The following table covers 13 crystals of space group Pnma. It shows their calculated formation energy, maximum atomic spin moment and volume per atom, obtained with PBE in VASP 6.6.1. Unlike the other columns, the mean atomic mass was not computed. It is simply read off from the formula.

| crystal | formation energy (eV/atom) | max. spin moment of an atom (μB) | volume per atom (Å³) | mean atomic mass (u) |
|---|---|---|---|---|
| LuCoSi | -0.78 | 0.0 | 15.87 | 87 |
| NbCoP | -0.90 | 0.0 | 12.88 | 61 |
| NiIrSi | -0.53 | 0.0 | 12.47 | 93 |
| TaNiP2 | -0.71 | 0.0 | 13.80 | 75 |
| YNiGe | -0.81 | 0.0 | 17.79 | 73 |
| CoMoP | -0.63 | 0.0 | 12.14 | 62 |
| Co2Si | -0.45 | 0.4 | 10.62 | 49 |
| ScCrGe | -0.47 | 2.0 | 16.86 | 57 |
| LaLuMg2Fe2 | 0.15 | 2.0 | 21.40 | 79 |
| BaFeGe | -0.24 | 2.2 | 26.71 | 89 |
| LuMnSi | -0.56 | 2.8 | 17.37 | 86 |
| MnZn3RuSn2 | -0.05 | 2.8 | 17.09 | 84 |
| KCrSb4 | 0.03 | 3.0 | 30.22 | 96 |

Of all the crystals here, KCrSb4 has the largest volume per atom, with 30.22 Å³. The smallest volume per atom is found for Co2Si, with 10.62 Å³. Compare the columns for volume per atom and maximum atomic spin moment. Where the volume per atom is larger, the maximum atomic spin moment is mostly larger too. Not every pair fits. Compare LuCoSi (volume per atom 15.87 Å³, maximum atomic spin moment 0.0 μB) with Co2Si (volume per atom 10.62 Å³, maximum atomic spin moment 0.4 μB). The volume per atom is larger for LuCoSi, and yet the maximum atomic spin moment is smaller. Another exception is YNiGe compared with ScCrGe. YNiGe has the larger volume per atom, 17.79 Å³ against 16.86 Å³. Yet its maximum atomic spin moment is smaller, 0.0 μB compared with 2.0 μB.